The table lists the volume per atom, net spin moment per atom and formation energy of 8 crystals that contain iron, calculated with PBE in VASP 6.6.1. The mean atomic mass comes straight from the formula. It is not an output of the calculations.

```
crystal     structure  volume per atom (Å³)  net moment per atom (μB)  mean atomic mass (u)  formation energy (eV/atom)
In3Fe4C2       P4/mmm                  13.6                     0.727                 65.76                       0.542
MgFeF4           Cmmm                  11.9                     0.667                 26.02                      -2.720
Ti3Fe3C         Fd-3m                  12.4                     0.484                 46.16                      -0.421
Zn9Fe2Hg2       I-43m                  15.4                     0.299                 84.71                       0.117
Ba3FeHg10        Pmm2                  29.4                     0.144                176.70                      -0.286
AlFe2Ru4B2     P4/mmm                  11.6                     0.000                 62.73                      -0.278
Nb2Fe3Ge     P6_3/mmc                  13.7                     0.000                 71.00                      -0.292
Al4Fe3Sn6    P6_3/mmc                  18.8                     0.000                 75.98                       0.098
```

The volume per atom and the mean atomic mass tend to rise together in this table. A crystal with a larger volume per atom will most often have a higher mean atomic mass. A few may break the pattern. Not every pair follows the trend. For MgFeF4 the volume per atom is 11.9 Å³ and the mean atomic mass is 26.02 u. For AlFe2Ru4B2 they are 11.6 Å³ and 62.73 u. So MgFeF4 has the larger volume per atom, but its mean atomic mass is lower. Which crystal has the largest volume per atom? It is Ba3FeHg10, at 29.4 Å³. The smallest belongs to AlFe2Ru4B2, at 11.6 Å³.